## Crystals of two elements compared by Fermi velocity and density of states near the Fermi level

Below are Fermi velocity and density of states near the Fermi level of 9 crystals of two elements. None of the values is measured. They were computed in ABINIT 10.8.3 with AM05. The structures were relaxed beforehand with r2SCAN. The mean atomic mass column needs no calculation. The formula alone fixes it.

```
crystal  structure  mean Fermi velocity (×10⁵ m/s)  DOS within 0.2 eV of the Fermi level (states/eV per atom)  mean atomic mass (u)
LuB2        P6/mmm                            6.88                                                        0.3                    66
ZnSe     rock salt                            4.77                                                        0.4                    72
GeC      rock salt                            7.04                                                        0.4                    42
NbW           Cmme                            5.96                                                        0.7                   138
RuAs     NiAs type                            4.39                                                        0.7                    88
IrW           Cmmm                            4.10                                                        0.7                   188
NbW           R-3m                            4.86                                                        1.2                   138
TiRh        P4/mmm                            3.56                                                        1.2                    75
MnCo       WC type                            3.15                                                        1.3                    57
```

No crystal here exceeds GeC in Fermi velocity, at 7.04 ×10⁵ m/s. None falls below MnCo, at 3.15 ×10⁵ m/s. The trend is negative. A higher density of states near the Fermi level usually comes with a lower Fermi velocity. NbW (R-3m) and IrW form an exception. NbW (R-3m) has a higher density of states near the Fermi level (1.2 states/eV per atom against 0.7 states/eV per atom). Its Fermi velocity is higher all the same (4.86 ×10⁵ m/s against 4.10 ×10⁵ m/s). NbW (Cmme) and ZnSe form another exception. NbW (Cmme) has the higher density of states near the Fermi level, at 0.7 states/eV per atom against 0.4 states/eV per atom. Yet its Fermi velocity is higher, at 5.96 ×10⁵ m/s against 4.77 ×10⁵ m/s.